## Calculated change in volume per atom, distance to the site's neighbours and density of states near the Fermi level of point defects in crystals that contain tellurium

Below are 12 point defects in crystals that contain tellurium with their change in volume per atom, distance to the site's neighbours and density of states near the Fermi level. All values were calculated with r2SCAN using the unnamed plane-wave code.

| crystal | crystal structure | defect | change in volume (%) | mean distance to neighbours (Å) | DOS within 0.4 eV of the Fermi level (states/eV per atom) |
|---|---|---|---|---|---|
| ScTe | NiAs type | 12.5% S, +1% biaxial strain in the (0001) plane | −2.6 | 2.664 | 0.7 |
| Zr5Te4 | I4/m | Se-doped, cell of 27 atoms | −1.1 | 2.825 | 0.6 |
| Mg4CdTe4Se | R-3m | 25% Sb | 4.5 | 3.107 | 0.2 |
| NiTe | NiAs type | Ga-doped, +0.5% biaxial strain in the (0001) plane, cell of 32 atoms | 1.1 | 2.739 | 0.6 |
| AlCd2AgTe4 | Pmm2 | Br-doped, cell of 32 atoms | 1.2 | 3.134 | 0.1 |
| PdTe2 | CdI2 type | S-doped, cell of 54 atoms | −0.6 | 2.499 | 0.5 |
| CrTe | NiAs type | 16.7% Br | 0.6 | 2.932 | 0.4 |
| PdTe | NiAs type | 12.5% Bi | 8.0 | 3.117 | 0.5 |
| ZrTe | WC type | I-doped, cell of 36 atoms | 0.2 | 2.959 | 0.3 |
| CsTe2O6 | R-3m | As-doped, cell of 36 atoms | −3.6 | 1.879 | 0.1 |
| Hf5Te4 | I4/m | Se-doped, cell of 27 atoms | −1.1 | 2.800 | 0.5 |
| Pt3Te4 | R-3m | Se-doped, cell of 28 atoms | −0.8 | 2.589 | 0.3 |

The tendency is clear but not strict: a larger change in volume per atom usually means a larger distance to the site's neighbours. The tendency fails for S-doped PdTe2 and Se-doped Zr5Te4. Although S-doped PdTe2 has the larger change in volume per atom (−0.6 % against −1.1 %), its distance to the site's neighbours is smaller (2.499 Å against 2.825 Å).